# Band gaps, computed for crystals that contain selenium

Below you'll find the band gaps of 13 crystals that contain selenium. Everything was calculated in Quantum ESPRESSO 7.5 at the WC level. The geometries come from an earlier relaxation with r2SCAN. The mean atomic mass is fixed by the formula alone and isn't an output of the calculations. With WC, calculated band gaps usually come out below the measured ones.

```
crystal            structure  mean atomic mass (u)  band gap (eV)
PdSe2                   Pa-3                  88.1           0.00
KTaSe3      cubic perovskite                  91.4           0.00
Nb3Se4                P6_3/m                  84.9           0.00
SnSe2                   Pbcn                  92.2           0.00
Cd4TeSeS2                 Pm                  90.0           0.24
Cd6Te3SeS2                Cm                 100.0           0.34
Ge6Te5Se                  Cm                  96.1           0.41
ZnCd5Se3S3              P3m1                  80.0           0.52
VCu3SeS3                 R3m                  52.1           0.95
RhPSe                  P2_13                  71.0           1.10
Zn2SeS                   R3m                  60.4           1.30
Zn2BeSeS2               P3m1                  47.1           1.82
K3SeO4F               I4/mcm                  31.0           4.13
```

Crystals with a higher mean atomic mass mostly have a smaller band gap. It doesn't hold for Ge6Te5Se compared with Nb3Se4. Its mean atomic mass is higher (96.1 u against 84.9 u), yet its band gap, at 0.41 eV, is larger than that of Nb3Se4, at 0.00 eV.